The table below lists the longitudinal speed of sound and Poisson's ratio of 16 crystals that contain sulfur, all calculated with optB88-vdW in SIESTA.

```
crystal     structure  longitudinal speed of sound (km/s)  Poisson's ratio
YS          rock salt                               5.755           0.2941
LaS         rock salt                               4.978           0.2893
Ge2SeS           R-3m                               4.907           0.2010
Zn4Se3S         Pm-3m                               4.746           0.2681
CdS         rock salt                               4.651           0.2894
Sn4Se3S         Pm-3m                               4.067           0.2619
Cd3HgSeS3        P3m1                               3.703           0.3858
VCu3SeS3          R3m                               4.237           0.2762
ZrSnS4           Imma                               4.333           0.2506
Mg3Se2S         I-4m2                               5.123           0.3406
ScS         rock salt                               7.090           0.2654
CdS          wurtzite                               4.127           0.3760
Pb2SeSO6           Pm                               3.660           0.3209
Mg5TeSe2S2      I-4m2                               4.763           0.3469
Pb4Se3S         Pm-3m                               3.397           0.2643
CdHgS2           P3m1                               3.510           0.3906
```

- Sorting by longitudinal speed of sound leaves the Poisson's ratio without a clear pattern.
- A clean group trend shows up in ScS 7.090 km/s, YS 5.755 km/s, LaS 4.978 km/s. As one element moves down its group, the longitudinal speed of sound goes down each time.
- The longitudinal speed of sound hardly separates Sn4Se3S from CdS (wurtzite) (4.067 km/s against 4.127 km/s), while the Poisson's ratio does, at 0.2619 and 0.3760.